For 12 crystals with the wurtzite structure, we calculated the lattice parameter c, heat capacity at 300 K, transverse speed of sound and elastic constant C13 with PET-OMAD-S, running UPET 0.3.1. Here is what came out.

| crystal | c (Å) | isobaric heat capacity at 300 K (J/(K·mol of atoms)) | transverse speed of sound (km/s) | C13 (GPa) |
|---|---|---|---|---|
| InSb | 7.5692 | 24 | 1.839 | 29 |
| InAs | 7.0669 | 24 | 2.089 | 30 |
| AlAs | 6.5868 | 22 | 3.091 | 36 |
| InP | 6.8154 | 23 | 2.506 | 36 |
| CdSe | 7.0263 | 24 | 1.587 | 37 |
| SiC | 5.0499 | 14 | 7.610 | 39 |
| BP | 5.2794 | 15 | 6.769 | 42 |
| BAs | 5.5810 | 17 | 4.504 | 43 |
| CdS | 6.7163 | 23 | 1.851 | 44 |
| MgS | 6.4142 | 22 | 2.724 | 44 |
| InN | 5.7234 | 20 | 2.654 | 87 |
| AlN | 4.9854 | 15 | 6.000 | 94 |

At the top end of the transverse speed of sound column is SiC (7.610 km/s), and at the bottom end is CdSe (1.587 km/s). On the whole, the transverse speed of sound goes down as the heat capacity at 300 K goes up, although some crystals may not fit the trend. The trend does not hold for AlAs compared with InN. With 22 J/(K·mol of atoms) against 20 J/(K·mol of atoms), AlAs has the higher heat capacity at 300 K, but its transverse speed of sound of 3.091 km/s is higher than that of InN, which is 2.654 km/s. Here is the transverse speed of sound along one group: InN 2.654 km/s, InP 2.506 km/s, InAs 2.089 km/s, InSb 1.839 km/s. It decreases at every step.